# Results for point defects in crystals that contain barium: distance to the site's neighbours, change in volume per atom and substitution energy

We computed the distance to the site's neighbours, change in volume per atom and substitution energy of 10 point defects in crystals that contain barium at the PBEsol level in VASP, and the table gathers the values.

| crystal | crystal structure | defect | mean distance to neighbours (Å) | change in volume (%) | substitution energy (eV) |
|---|---|---|---|---|---|
| BaSrSi4 | P2/m | Rb-doped, cell of 24 atoms | 3.2640 | 0.7 | 1.61 |
| BaS2 | C2/c | Te-doped, cell of 24 atoms | 2.4626 | 2.5 | 0.80 |
| Ba2TiNbO6 | P4/mmm | P-doped, cell of 40 atoms | 2.2493 | 3.3 | 6.24 |
| BaMg2 | P6_3/mmc | La-doped, cell of 36 atoms | 3.7740 | −1.5 | 0.25 |
| BaMg2Bi2 | P-3m1 | As-doped, cell of 30 atoms | 2.7571 | −1.8 | −0.57 |
| BaSi2 | P4_332 | Rb-doped, cell of 24 atoms | 3.3962 | 0.1 | 1.48 |
| BaSrTi2O6 | I4mm | V-doped, cell of 30 atoms | 1.9268 | −1.4 | 2.25 |
| BaSrZrHfO6 | P4/mmm | In-doped, cell of 40 atoms | 2.1216 | 0.5 | 7.63 |
| Ba2MgWO6 | Fm-3m | Sb-doped, cell of 40 atoms | 2.1750 | 3.9 | 6.41 |
| Ba2LaCu3O6 | P4/mmm | Sr-doped, cell of 24 atoms | 2.7516 | −1.6 | −0.03 |

In-doped BaSrZrHfO6 has the highest substitution energy in the table, at 7.63 eV, and As-doped BaMg2Bi2 has the lowest substitution energy, at −0.57 eV. Broadly, where the substitution energy is higher, the change in volume per atom is larger too. One exception is given by V-doped BaSrTi2O6 and Te-doped BaS2: the substitution energy is higher for V-doped BaSrTi2O6 (2.25 eV) than for Te-doped BaS2 (0.80 eV), while the change in volume per atom is smaller for V-doped BaSrTi2O6 (−1.4 %) than for Te-doped BaS2 (2.5 %). The mean substitution energy is 4.50 eV among the 5 entries that contain oxygen and 0.71 eV among those that do not. Each defect is neutral, and its energy is defined for atoms exchanged with the pure elements.